## Lattice parameter a and density calculated for crystals of space group P4/nmm that contain lead

We calculated the lattice parameter a and density of 8 crystals of space group P4/nmm that contain lead with LDA, using GPAW, and collect the results in the table below. The mean atomic mass is determined by the composition and is therefore not an outcome of the calculations. LDA usually gives volumes slightly smaller than measured, and so densities slightly too high.

| crystal | a (Å) | mean atomic mass (u) | density (g/cm³) |
|---|---|---|---|
| LaAgPb2 | 4.6127 | 165 | 10.6 |
| SnPbSe2 | 4.2041 | 121 | 7.6 |
| Be2Ge2Pb | 4.0402 | 74 | 7.6 |
| PbClF | 4.0073 | 87 | 7.7 |
| KPbSb | 5.2581 | 123 | 5.7 |
| SnPbTe2 | 4.4482 | 145 | 7.7 |
| PbSnS2 | 4.0651 | 98 | 6.8 |
| PbO | 3.9270 | 112 | 9.8 |

In general, the lattice parameter a increases with the mean atomic mass, so that a higher mean atomic mass mostly goes along with a larger lattice parameter a. For PbO and Be2Ge2Pb the trend is reversed: PbO has the higher mean atomic mass of the two (112 u against 74 u), while its lattice parameter a is smaller (3.9270 Å against 4.0402 Å). The mean atomic mass of SnPbSe2 (121 u) is close to that of KPbSb (123 u), while the lattice parameter a of SnPbSe2 (4.2041 Å) departs clearly from that of KPbSb (5.2581 Å).